**Crystals of two elements: calculated density of states near the Fermi level and Fermi velocity**

Using VASP, I obtained the density of states near the Fermi level and Fermi velocity of 12 crystals of two elements at the PBE+rVV10L level. These calculated values are listed in the table. All calculations start from structures that I relaxed previously with PBEsol. The mean atomic mass follows from the formula and does not depend on the calculations.

```
crystal   structure  mean atomic mass (u)  DOS within 0.2 eV of the Fermi level (states/eV per atom)  mean Fermi velocity (×10⁵ m/s)
Fe3Ge    Cu3Au type                 60.04                                                       0.71                            2.50
Ru3Ge    Cu3Au type                 93.96                                                       1.73                            2.50
Ti2C           R-3m                 35.91                                                       0.62                            2.94
CoPd        WC type                 82.68                                                       1.02                            3.33
TiIn         P4/mmm                 81.34                                                       0.79                            3.69
TiSi           Cmmm                 37.98                                                       0.57                            4.46
WGe2         I4/mmm                109.70                                                       0.26                            4.62
WAs2         I4/mmm                111.23                                                       0.64                            5.74
WN          WC type                 98.92                                                       0.50                            7.19
LaC2         I4/mmm                 54.31                                                       0.33                            7.36
WMo            Cmme                139.90                                                       0.54                            7.42
AlCu           R-3m                 45.26                                                       0.32                            9.29
```

Of the crystals in the table, Ru3Ge has the highest density of states near the Fermi level, 1.73 states/eV per atom, and WGe2 has the lowest, 0.26 states/eV per atom. The Fermi velocity and the density of states near the Fermi level broadly run against each other in this table. A higher Fermi velocity usually comes with a lower density of states near the Fermi level. This does not hold for WMo and WGe2. Although WMo has the higher Fermi velocity (7.42 ×10⁵ m/s against 4.62 ×10⁵ m/s), its density of states near the Fermi level (0.54 states/eV per atom) is higher than that of WGe2 (0.26 states/eV per atom).